Calculations with r2SCAN, carried out in GPAW, yielded the work function and density of states near the Fermi level of the 8 films with (100) faces shown in the table. The crystal structures had previously been relaxed with PBEsol.

```json
[
  {"crystal": "Au3Pd(100)", "crystal structure": "I4/mmm", "film": "8.1 Å", "work function (eV)": 5.15, "DOS within 0.2 eV of the Fermi level (states/eV per atom)": 0.3},
  {"crystal": "W2Mo3Si10(100)", "crystal structure": "–", "film": "8 Å, W at the surface", "work function (eV)": 5.03, "DOS within 0.2 eV of the Fermi level (states/eV per atom)": 0.5},
  {"crystal": "PdPtSiGe(100)", "crystal structure": "Pmn2_1", "film": "7.1 Å", "work function (eV)": 4.75, "DOS within 0.2 eV of the Fermi level (states/eV per atom)": 0.4},
  {"crystal": "CoPdGe2(100)", "crystal structure": "Pmn2_1", "film": "10.2 Å", "work function (eV)": 4.59, "DOS within 0.2 eV of the Fermi level (states/eV per atom)": 0.4},
  {"crystal": "V3B4(100)", "crystal structure": "Immm", "film": "7.4 Å", "work function (eV)": 4.59, "DOS within 0.2 eV of the Fermi level (states/eV per atom)": 0.4},
  {"crystal": "TiPtGe2(100)", "crystal structure": "Pmn2_1", "film": "5.5 Å", "work function (eV)": 4.53, "DOS within 0.2 eV of the Fermi level (states/eV per atom)": 0.5},
  {"crystal": "Re2SiGe(100)", "crystal structure": "P2_1", "film": "9.6 Å", "work function (eV)": 4.53, "DOS within 0.2 eV of the Fermi level (states/eV per atom)": 0.6},
  {"crystal": "Ta2Se(100)", "crystal structure": "P4/nmm", "film": "6.7 Å", "work function (eV)": 3.97, "DOS within 0.2 eV of the Fermi level (states/eV per atom)": 0.8}
]
```

A general tendency is observed for the density of states near the Fermi level to fall as the work function rises. One departure is seen for W2Mo3Si10(100), whose work function of 5.03 eV is larger than the 4.59 eV of CoPdGe2(100), while its density of states near the Fermi level of 0.5 states/eV per atom is higher than the 0.4 states/eV per atom of CoPdGe2(100). The 3 crystals that contain palladium have a mean density of states near the Fermi level of 0.4 states/eV per atom, against 0.6 states/eV per atom for the remaining ones. Among the crystals listed, Ta2Se(100) has the highest density of states near the Fermi level, at 0.8 states/eV per atom, and Au3Pd(100) the lowest, at 0.3 states/eV per atom.